The table lists the calculated mean nearest-neighbour distance and formation energy of 6 crystals that contain copper, obtained with PBEsol in VASP. Mean atomic masses are obtained from the formulas alone and are not results of the calculations.

<table>
<tr><th>crystal</th><th>structure</th><th>mean atomic mass (u)</th><th>mean nearest-neighbour distance (Å)</th><th>formation energy (eV/atom)</th></tr>
<tr><td>InCuAg2</td><td>P3m1</td><td>98.53</td><td>2.739</td><td>0.110</td></tr>
<tr><td>Cu3AgPt2</td><td>Pm</td><td>114.78</td><td>2.589</td><td>-0.059</td></tr>
<tr><td>NiCuAu2Sn2</td><td>Immm</td><td>125.60</td><td>2.660</td><td>-0.146</td></tr>
<tr><td>Cu2SiGeAs2S2</td><td>R3m</td><td>55.22</td><td>2.249</td><td>-0.254</td></tr>
<tr><td>Cd2Cu2Ag2GeSnSe8</td><td>C2</td><td>86.92</td><td>2.453</td><td>-0.298</td></tr>
<tr><td>Hf2NiCu</td><td>Amm2</td><td>119.80</td><td>2.611</td><td>-0.307</td></tr>
</table>

Of all entries, InCuAg2 has the largest mean nearest-neighbour distance and Cu2SiGeAs2S2 the smallest mean nearest-neighbour distance, with 2.739 Å and 2.249 Å. In general, the mean atomic mass is higher for crystals whose mean nearest-neighbour distance is larger. Against this tendency, InCuAg2 has a larger mean nearest-neighbour distance than Hf2NiCu (2.739 Å and 2.611 Å) and still a lower mean atomic mass (98.53 u and 119.80 u).